## Results for crystals of space group P6_3/mmc: Poisson's ratio, elastic constant C13, basal-plane thermal expansion coefficient at 300 K and maximum zone-centre phonon frequency without LO shift

The table lists the Poisson's ratio, elastic constant C13, basal-plane thermal expansion coefficient at 300 K and maximum zone-centre phonon frequency without LO shift of 7 crystals of space group P6_3/mmc, calculated with PBEsol in Quantum ESPRESSO 7.5.

\begin{tabular}{lrrrr}
\hline
crystal & Poisson's ratio & C13 (GPa) & basal-plane thermal expansion coefficient at 300 K (×10⁻⁶/K) & max. phonon at Γ, no LO shift (cm⁻¹) \\
\hline
La & 0.221 & 9.12 & -4 & 74 \\
NaNbO2 & 0.248 & 34.87 & 7 & 688 \\
NaNbS2 & 0.238 & 39.44 & 8 & 420 \\
NaNbSe2 & 0.240 & 35.97 & 9 & 314 \\
LiNbO2 & 0.229 & 44.17 & 8 & 706 \\
Na3P & 0.255 & 6.83 & 37 & 233 \\
Na3As & 0.251 & 6.00 & 37 & 211 \\
\hline
\end{tabular}

- There is a general tendency for the elastic constant C13 to be higher in crystals where the maximum zone-centre phonon frequency without LO shift is higher.
- NaNbO2 goes against this tendency. Its maximum zone-centre phonon frequency without LO shift is higher than that of NaNbS2 (688 cm⁻¹ against 420 cm⁻¹), yet its elastic constant C13 is lower (34.87 GPa against 39.44 GPa).
- Averaged over the 4 crystals that contain niobium, the maximum zone-centre phonon frequency without LO shift is 532 cm⁻¹. For the rest it is 173 cm⁻¹.